**Crystals that contain nitrogen compared by mean nearest-neighbour distance, density and density of states at the Fermi level**

Using the unnamed code at the PBEsol level, the mean nearest-neighbour distance, density and density of states at the Fermi level were obtained for 6 crystals that contain nitrogen. They are listed below. The mean atomic mass is not a calculated result. It follows from the formula.

```
crystal            mean nearest-neighbour distance (Å)  density (g/cm³)  DOS at the Fermi level (states/eV per atom)  mean atomic mass (u)
MoN (P6_3/mmc)                                  2.1456             9.31                                         0.36                  55.0
ScN (rock salt)                                 2.2331             4.40                                         0.03                  29.5
TiMoN2 (P4/mmm)                                 2.1221             7.45                                         0.55                  43.0
Cr2MoCN2 (Amm2)                                 2.0466             7.72                                         0.57                  40.0
Ti2N (I4_1/amd)                                 2.0298             4.93                                         0.40                  36.6
Zr2AlN (P6_3/mmc)                               2.4281             5.77                                         0.38                  55.9
```

On the whole, the density of states at the Fermi level is lower where the mean nearest-neighbour distance is larger. The tendency does not hold for TiMoN2 and Ti2N. Although TiMoN2 has the larger mean nearest-neighbour distance of the two (2.1221 Å, 2.0298 Å), its density of states at the Fermi level of 0.55 states/eV per atom is higher than the 0.40 states/eV per atom of Ti2N. At 2.4281 Å, the mean nearest-neighbour distance of Zr2AlN is the largest in the table. That of Ti2N, 2.0298 Å, is the smallest.